The following table contains the mean nearest-neighbour distance, band gap and electron affinity of 10 films with (11-20) faces that contain oxygen. These values were obtained by calculation with LDA, run in Quantum ESPRESSO 7.5.

| crystal | crystal structure | film | mean nearest-neighbour distance (Å) | band gap (eV) | electron affinity (eV) |
|---|---|---|---|---|---|
| GaAgO2(11-20) | P3m1 | 4.6 Å | 1.8992 | 1.08 | 5.26 |
| LiNbO3(11-20) | R3c | 7.6 Å | 1.8712 | 2.69 | 4.74 |
| NaNbO3(11-20) | R3c | 10.8 Å | 1.9541 | 2.60 | 4.26 |
| LiTaO3(11-20) | R3c | 10.2 Å | 1.8838 | 3.43 | 3.81 |
| LiGaO2(11-20) | R-3m | 7.2 Å | 1.9026 | 2.54 | 3.54 |
| Al2CO(11-20) | P-6m2 | 6.9 Å | 1.9098 | 2.33 | 3.14 |
| ScAlO3(11-20) | R3c | 10.1 Å | 1.8837 | 3.91 | 3.04 |
| CaHfO2F2(11-20) | R3m | 3.7 Å | 2.0352 | 4.65 | 1.87 |
| KScO2(11-20) | R-3m | 4.8 Å | 2.1744 | 2.30 | 1.70 |
| RbScO2(11-20) | R-3m | 4.8 Å | 2.2166 | 2.09 | 1.64 |

Of the crystals in the table, RbScO2(11-20) had the largest mean nearest-neighbour distance, at 2.2166 Å, and LiNbO3(11-20) the smallest, at 1.8712 Å. A smaller electron affinity was usually found in the crystals whose mean nearest-neighbour distance was larger. One exception was NaNbO3(11-20), whose mean nearest-neighbour distance of 1.9541 Å was larger than the 1.8837 Å of ScAlO3(11-20), while its electron affinity, 4.26 eV, was larger than that of ScAlO3(11-20), 3.04 eV.